Comparing crystals of space group Fm-3m that contain sulfur by formation energy and mean nearest-neighbour distance

For each of 6 crystals of space group Fm-3m that contain sulfur, the table gives the formation energy and mean nearest-neighbour distance, computed with r2SCAN using the unnamed code.

| crystal | formation energy (eV/atom) | mean nearest-neighbour distance (Å) |
|---|---|---|
| La2TiNiS6 | -1.5874 | 2.4836 |
| La2TiFeS6 | -1.5775 | 2.4635 |
| Ba2AlOsS6 | -1.1681 | 2.5728 |
| La2TiPtS6 | -1.4589 | 2.5625 |
| La2TiCuS6 | -1.5352 | 2.5243 |
| Sr2MgReS6 | -1.1954 | 2.5611 |

For mean nearest-neighbour distance, Ba2AlOsS6 sits at the upper end of the table with 2.5728 Å and La2TiFeS6 at the lower end with 2.4635 Å. On the whole, crystals with a higher formation energy also have a larger mean nearest-neighbour distance, though the rule is not strict. The comparison of La2TiFeS6 with La2TiNiS6 goes against the trend. With -1.5775 eV/atom to -1.5874 eV/atom, La2TiFeS6 has the higher formation energy, but with 2.4635 Å to 2.4836 Å, its mean nearest-neighbour distance is the smaller of the two.